Table lists 9 crystals that contain palladium with formation energy and mean nearest-neighbour distance, calculated with PBEsol in VASP.

| crystal | formation energy (eV/atom) | mean nearest-neighbour distance (Å) |
|---|---|---|
| Co2Pd2Si3Ge (Pm) | −0.583 | 2.311 |
| NiPdRu2Si8 (P2/m) | −0.383 | 2.380 |
| CoPdPt2Si2Ge2 (I4mm) | −0.457 | 2.413 |
| PdPtSi2 (Pmn2_1) | −0.693 | 2.425 |
| Pd2Si (Pnnm) | −0.482 | 2.435 |
| Ta3Pd8Si (P-6m2) | −0.322 | 2.596 |
| Ca2MgCuPd (Imm2) | −0.361 | 2.793 |
| Cd3Pd3Bi2 (Pm) | −0.200 | 2.800 |
| PdPb2 (I4/mcm) | −0.215 | 2.941 |

- In most rows a larger mean nearest-neighbour distance goes with a higher formation energy.
- Counterexample: mean nearest-neighbour distance of PdPtSi2 is larger than that of NiPdRu2Si8 (2.425 Å, 2.380 Å), yet the formation energy of PdPtSi2 is lower (−0.693 eV/atom, −0.383 eV/atom).
- Range of mean nearest-neighbour distance: from 2.311 Å for Co2Pd2Si3Ge to 2.941 Å for PdPb2.